This report covers 17 crystals of space group Imm2. Their volume per atom, density and formation energy were obtained from PBEsol calculations carried out with the unnamed plane-wave code. The mean atomic mass is included for reference and is simply worked out from the formula of each crystal.

```
crystal         volume per atom (Å³)  density (g/cm³)  formation energy (eV/atom)  mean atomic mass (u)
MgZnHgTe3                     31.832              5.9                      -0.439                 112.2
GeSnPb2C2                     21.349              8.2                       0.999                 105.0
Ge4Sn5C                       25.561              5.8                       0.266                  89.6
Zn3Te2Se                      25.964              5.7                      -0.478                  88.4
In3As2P                       27.226              5.3                      -0.196                  87.5
In5As2P3                      26.462              5.1                      -0.200                  81.7
ScGa2InSe6                    24.604              5.2                      -0.680                  77.3
Zn3TeSeS                      22.994              5.2                      -0.593                  72.5
Al2Ga2InAs5                   23.765              4.8                      -0.327                  68.3
Hf2Ti2AlN5                    10.117              9.0                      -1.698                  55.0
ZrMo2CN2                      10.827              8.3                      -0.683                  53.9
NbIrRu2O8                     10.761              7.9                      -1.449                  51.3
Ge2SnC3                       13.135              6.3                       0.528                  50.0
Nb3VN4                        10.128              7.9                      -1.298                  48.2
Na2Li2AgBr2Cl3                20.924              3.4                      -1.477                  43.4
Li3AgAuF5                     10.340              6.8                      -1.970                  42.1
NaLi3AgBr2Cl3                 19.967              3.5                      -1.478                  41.8
```

Crystals with a larger volume per atom tend to have a higher mean atomic mass as well, though this is not a strict rule. The tendency does not hold for NaLi3AgBr2Cl3 and Hf2Ti2AlN5. The volume per atom of NaLi3AgBr2Cl3 is larger, 19.967 Å³ compared with 10.117 Å³, but its mean atomic mass, 41.8 u, is lower than that of Hf2Ti2AlN5, 55.0 u. The volume per atom spans the range from 10.117 Å³ for Hf2Ti2AlN5 to 31.832 Å³ for MgZnHgTe3. If we split the table into the 3 crystals that contain nitrogen and the rest, the mean volume per atom comes out at 10.357 Å³ and 21.777 Å³ respectively.